Calculated distance to the site's neighbours, substitution energy and change in volume per atom of gallium-doped crystals

The table below lists the distance to the site's neighbours, substitution energy and change in volume per atom of 9 gallium-doped crystals, calculated with PET-OMat-S+D3(BJ) in UPET 0.3.1.

| crystal | crystal structure | defect | mean distance to neighbours (Å) | substitution energy (eV) | change in volume (%) |
|---|---|---|---|---|---|
| ZnGeO3 | R-3 | Ga-doped, cell of 40 atoms | 1.948 | −0.04 | −0.750 |
| SiGeSnN4 | Cc | Ga-doped, cell of 28 atoms | 1.886 | −0.76 | −1.776 |
| HfTiO4 | F-43m | Ga-doped, cell of 24 atoms | 1.836 | 6.75 | −2.461 |
| BSb | zinc blende | Ga-doped, cell of 54 atoms | 2.484 | 0.44 | 2.045 |
| CoSi | P2_13 | Ga-doped, cell of 32 atoms | 2.549 | 0.81 | 0.864 |
| Si3N4 | P31c | Ga-doped, cell of 28 atoms | 1.877 | 3.17 | 2.494 |
| InSe | P6_3/mmc | Ga-doped, cell of 32 atoms | 2.547 | −0.03 | −1.142 |
| MgSnO3 | R-3 | Ga-doped, cell of 40 atoms | 2.062 | 2.67 | −0.607 |
| Ge3N4 | P6_3/m | Ga-doped, cell of 28 atoms | 1.897 | 0.63 | 0.867 |

The values in the table reveal no clear connection between substitution energy and change in volume per atom. The defect energies are for neutral defects, with atoms exchanged against the pure elements.